## Crystals with the fluorite structure: volume per atom and density

For 13 crystals with the fluorite structure we computed the volume per atom and density with PBE in VASP 6.6.1, and the results are collected in the table.

| crystal | volume per atom (Å³) | density (g/cm³) |
|---|---|---|
| KI2 | 47.75 | 3.40 |
| InSb2 | 31.68 | 6.26 |
| SrCl2 | 29.19 | 3.01 |
| KSi2 | 28.40 | 1.86 |
| NbTe2 | 26.92 | 7.16 |
| SiSn2 | 26.89 | 5.46 |
| BaTa2 | 25.98 | 10.64 |
| SnS2 | 22.84 | 4.43 |
| TlCo2 | 17.79 | 10.02 |
| TlB2 | 15.72 | 7.96 |
| CuOs2 | 15.20 | 16.17 |
| HfF2 | 12.82 | 9.35 |
| RhO2 | 9.87 | 7.57 |

Most crystals with a higher density show a smaller volume per atom, but this holds as a tendency rather than a rule. The tendency does not hold for BaTa2 and RhO2. The density of BaTa2 is higher, 10.64 g/cm³ compared with 7.57 g/cm³, but its volume per atom, 25.98 Å³, is larger than that of RhO2, 9.87 Å³. It can seem odd that BaTa2 is denser than RhO2 while having the larger volume per atom. The explanation is the mean atomic mass, 166.4 u for BaTa2 against 45.0 u for RhO2.